Ionisation energy, band gap and electron affinity of films that contain lead, calculated values

I computed the ionisation energy, band gap and electron affinity for 8 films that contain lead with PW91, using VASP, and collect the results in the following table. I did not relax the structures again, as this had been done beforehand with PBE.

```
crystal           crystal structure    film  ionisation energy (eV)  band gap (eV)  electron affinity (eV)
Pb5Te2Se3(100)                 C2/m  12.9 Å                     4.7           0.64                   4.094
Pb3TeSe2(010)                  C2/m  20.2 Å                     4.7           0.39                   4.312
Pb3SeS2(100)                   C2/m  12.9 Å                     4.6           1.01                   3.641
CsPbBr3(010)                   Pnma   9.3 Å                     6.0           3.28                   2.771
Pb4SeS3(10-10)                 R-3m   6.2 Å                     4.7           0.30                   4.354
SnPb2SeS2(11-20)               P3m1   8.5 Å                     4.5           1.10                   3.373
PbS(10-10)                   P6_3mc  10.7 Å                     5.0           0.82                   4.189
SnPb2Se2S(11-20)               P3m1   8.6 Å                     4.5           1.00                   3.532
```

In most cases, the crystal with the larger band gap has the smaller electron affinity. One counterexample is Pb3SeS2(100) compared with SnPb2Se2S(11-20). Its band gap is larger (1.01 eV versus 1.00 eV), while its electron affinity is larger (3.641 eV versus 3.532 eV).